### Computed work function and density of states near the Fermi level for films that contain palladium

The table below gives the work function and density of states near the Fermi level of 11 films that contain palladium. All values were obtained from LDA calculations carried out in VASP 6.6.1. Structural relaxation had been performed separately, using r2SCAN, before the properties were calculated.

| crystal | crystal structure | film | work function (eV) | DOS within 0.2 eV of the Fermi level (states/eV per atom) |
|---|---|---|---|---|
| Ba2PdO3(001) | Immm | 19.8 Å | 2.6 | 0.169 |
| LiMgPdSn(110) | F-43m | 9.1 Å | 3.8 | 0.335 |
| SrPd2As2(100) | I4/mmm | 6.5 Å | 4.1 | 0.474 |
| CaPd2Ge2(100) | I4/mmm | 6.4 Å | 4.2 | 0.549 |
| ThPd2H2(11-20) | P6/mmm | 9.2 Å | 4.2 | 0.485 |
| PdSn(010) | Pnma | 7.9 Å | 4.6 | 0.422 |
| AlPd(110) | P2_13 | 13.7 Å | 4.8 | 0.369 |
| NiPdGe2(100) | Pmn2_1 | 3.5 Å | 5.0 | 0.649 |
| PdTe(10-10) | NiAs type | 14.4 Å | 5.1 | 0.500 |
| PdPt2(110) | I4/mmm | 5.9 Å | 5.8 | 2.062 |
| Pd2Pt7(0001) | P-31m | 13.5 Å | 6.1 | 2.141 |

- Pd2Pt7(0001) shows the highest density of states near the Fermi level (2.141 states/eV per atom) and Ba2PdO3(001) the lowest (0.169 states/eV per atom).
- Broadly speaking, the density of states near the Fermi level follows the work function: where one is larger, the other is usually higher.
- AlPd(110) and CaPd2Ge2(100) depart from this pattern: with 4.8 eV against 4.2 eV, AlPd(110) has the larger work function, yet its density of states near the Fermi level of 0.369 states/eV per atom is lower than the 0.549 states/eV per atom found for CaPd2Ge2(100).